# Crystals that contain boron: formation energy, degree of spin polarisation near the Fermi level and volume per atom

The values in this table are formation energy, degree of spin polarisation near the Fermi level and volume per atom for 14 crystals that contain boron, calculated in VASP at the PBE level.

| crystal | structure | formation energy (eV/atom) | degree of spin polarisation (%) | volume per atom (Å³) |
|---|---|---|---|---|
| MnMoB8 | P2/m | -0.209 | 16.1 | 7.934 |
| NdFe3B4 | Pm | -0.205 | 31.2 | 10.492 |
| GdB2C2 | P4/mbm | -0.499 | 19.7 | 10.551 |
| AlFe3B | Pm-3m | -0.147 | 72.1 | 11.119 |
| CrFeBAs | Pmn2_1 | 0.069 | 28.5 | 11.428 |
| LuFe2B2 | I4/mmm | -0.457 | 11.9 | 11.074 |
| CeB2C2 | P4/mbm | -0.482 | 58.8 | 10.894 |
| FePt3B2 | Fmm2 | 0.000 | 43.7 | 11.827 |
| MgFe2B2 | I4/mmm | -0.187 | 41.0 | 10.014 |
| MnFeB | Fmmm | -0.330 | 14.8 | 8.962 |
| Fe3CoB4 | Pm | -0.368 | 71.2 | 7.915 |
| FePtB | Fmmm | -0.052 | 36.7 | 11.082 |
| CoPdB | Fmmm | -0.001 | 48.8 | 10.476 |
| FeB | I4_1/amd | -0.381 | 67.7 | 8.020 |

For these crystals, knowing the degree of spin polarisation near the Fermi level does not help much in guessing the formation energy. At the top end of the degree of spin polarisation near the Fermi level column sits AlFe3B with 72.1 %. At the bottom end sits LuFe2B2 with 11.9 %.